The electron affinity and band gap of 16 films that contain tellurium were determined by PBE calculations in GPAW and are presented below.

| crystal | crystal structure | film | electron affinity (eV) | band gap (eV) |
|---|---|---|---|---|
| MgZnTe2(100) | Pmn2_1 | 6.7 Å | 3.252 | 2.333 |
| Mg2CdHgTe4(010) | Cm | 9.3 Å | 3.890 | 1.600 |
| HgCdTe2(11-20) | P3m1 | 7.0 Å | 3.959 | 1.385 |
| ZnHgTeSe(11-20) | R3m | 8.8 Å | 4.222 | 1.079 |
| Sn3TeSe2(100) | Immm | 4.4 Å | 3.702 | 0.667 |
| SnPbTe3(11-20) | R3m | 6.5 Å | 4.413 | 0.331 |
| Sn2TeSe(11-20) | R-3m | 4.4 Å | 3.689 | 1.090 |
| YCuTeO(11-20) | P3m1 | 4.0 Å | 2.474 | 1.976 |
| Ge2Sb2Te5(010) | Cm | 12.2 Å | 4.062 | 0.524 |
| Pd2TeSe3(100) | P2_1 | 18.2 Å | 4.265 | 0.463 |
| Te5Se(100) | C2 | 5.8 Å | 5.291 | 0.232 |
| Zn3Cd3TeSe3S2(10-10) | P31m | 18.9 Å | 4.330 | 1.286 |
| CdHgTeSe(11-20) | R3m | 4.6 Å | 3.830 | 1.571 |
| Na2Bi2TeS3(010) | Cm | 10.4 Å | 3.782 | 0.946 |
| CdGe2Te3(11-20) | – | 13 Å, Cd at the surface | 4.214 | 0.465 |
| AgInTe2(11-20) | R3m | 4.7 Å | 3.919 | 1.471 |

The band gap generally runs counter to the electron affinity, being smaller in crystals whose electron affinity is larger. A counterexample is given by HgCdTe2(11-20) and Sn3TeSe2(100). With an electron affinity of 3.959 eV, HgCdTe2(11-20) exceeds Sn3TeSe2(100) (3.702 eV) in this respect, but its band gap, 1.385 eV, is larger than the 0.667 eV found for Sn3TeSe2(100). The electron affinity of SnPbTe3(11-20) (4.413 eV) is close to that of Zn3Cd3TeSe3S2(10-10) (4.330 eV), whereas their band gap values, 0.331 eV and 1.286 eV, are distinctly different.